**Formation energy, volume per atom and net spin moment per atom outside the frozen 4f shells for crystals of space group P6/mmm that contain boron**

We calculated the formation energy, volume per atom and net spin moment per atom outside the frozen 4f shells for 11 crystals of space group P6/mmm that contain boron with PBE in VASP, and the results are listed below. You do not need a calculation for the mean atomic mass: it comes straight from the formula. Keep in mind that calculations like these don't tell us whether all of these crystals can actually be made. Some of them exist only on paper.

```
crystal       mean atomic mass (u)  formation energy (eV/atom)  volume per atom (Å³)  net moment per atom, without frozen 4f (μB)
Tm5Cr21B4                    65.99                       0.100                 13.53                                        0.000
ErNi4B                       68.81                      −0.510                 12.21                                        0.000
NdCr4B                       60.51                       0.214                 13.96                                        0.000
TmNi4B                       69.09                      −0.513                 12.15                                        0.000
Pr2Co4Ni3B3                  60.51                      −0.279                 12.28                                        0.188
Pr2Co7BP2                    63.93                      −0.459                 13.35                                        0.199
Pr3Co11B4                    61.90                      −0.253                 12.41                                        0.403
SmCo4B                       66.15                      −0.252                 12.63                                        0.621
Pr2Nd3Mn19B6                 60.77                      −0.088                 13.81                                        0.647
Ho5Co21B4                    70.18                      −0.273                 12.55                                        0.739
PrFeCo3B                     64.06                      −0.219                 13.05                                        0.742
```

- The formation energy runs from −0.513 eV/atom for TmNi4B up to 0.214 eV/atom for NdCr4B.
- Crystals with a higher formation energy mostly have a larger volume per atom as well.
- Here is one case that does not fit: the formation energy is −0.253 eV/atom for Pr3Co11B4 and −0.459 eV/atom for Pr2Co7BP2, while the volume per atom is 12.41 Å³ for Pr3Co11B4 and 13.35 Å³ for Pr2Co7BP2, so Pr3Co11B4 has the smaller volume per atom of the two.
- The 3 crystals that contain nickel have a mean formation energy of −0.434 eV/atom. For the others, the mean is −0.154 eV/atom.